# Crystals of space group P3m1: band gaps

These 9 crystals of space group P3m1 are listed with their band gaps, which we calculated with LDA (VWN) in FLEUR. The crystal structures were relaxed beforehand with rev-vdW-DF2, a different method from the one used here. Mean atomic mass is read off the composition, so it is not a result of the runs.

```json
[
  {"crystal": "Zn2GeTe3", "band gap (eV)": 0.702, "mean atomic mass (u)": 97.7},
  {"crystal": "Zn2GeSe3", "band gap (eV)": 0.795, "mean atomic mass (u)": 73.4},
  {"crystal": "Zn2GeS3", "band gap (eV)": 0.858, "mean atomic mass (u)": 49.9},
  {"crystal": "TaPt3Se7S", "band gap (eV)": 0.000, "mean atomic mass (u)": 112.6},
  {"crystal": "Ca3SnI8", "band gap (eV)": 1.984, "mean atomic mass (u)": 104.5},
  {"crystal": "Zn2GeO3", "band gap (eV)": 0.637, "mean atomic mass (u)": 41.9},
  {"crystal": "VGe2SbTe5", "band gap (eV)": 0.000, "mean atomic mass (u)": 106.2},
  {"crystal": "Si8GeC7", "band gap (eV)": 0.000, "mean atomic mass (u)": 23.8},
  {"crystal": "HfSn2Se3S3", "band gap (eV)": 0.168, "mean atomic mass (u)": 83.2}
]
```

Zn2GeO3 0.637 eV, Zn2GeS3 0.858 eV, Zn2GeSe3 0.795 eV, Zn2GeTe3 0.702 eV: going down the group, the band gap does not move in one direction. Plot mean atomic mass against band gap for this set and you get a scatter without an obvious trend.